Band gap, electron affinity and mean nearest-neighbour distance computed for a set of films that contain arsenic

The table lists the band gap, electron affinity and mean nearest-neighbour distance of 11 films that contain arsenic, calculated with r2SCAN in VASP 6.6.1.

```
crystal,crystal structure,film,band gap (eV),electron affinity (eV),mean nearest-neighbour distance (Å)
CaAs(10-10),P-62m,4.5 Å,0.380,2.46,2.685
CsAsF6(11-20),R-3,11.1 Å,6.537,3.17,1.914
Al4SbAs3(010),Cm,4.1 Å,2.147,3.63,2.419
Ga5As2P3(100),C2,13.1 Å,1.268,3.75,2.405
AlGaInAs3(010),Imm2,4.1 Å,1.708,3.75,2.430
Al3Ga2As5(11-20),R3m,8.0 Å,1.423,4.06,2.432
Al4SbAs2P(11-20),P3m1,6.1 Å,0.990,4.42,2.420
GaIn2SbAs2(100),Imm2,6.5 Å,0.625,4.47,2.554
Ga3In2SbAs4(11-20),R3m,6.3 Å,0.591,4.54,2.500
Al3InBAs5(11-20),R3m,5.9 Å,0.278,4.57,2.318
Al4SbAsP2(11-20),R3m,6.1 Å,0.327,5.00,2.391
```

CaAs(10-10) has the largest mean nearest-neighbour distance in the set, 2.685 Å, while CsAsF6(11-20) has the smallest mean nearest-neighbour distance, 1.914 Å. In this set, the mean nearest-neighbour distance does not follow the band gap in any clear way.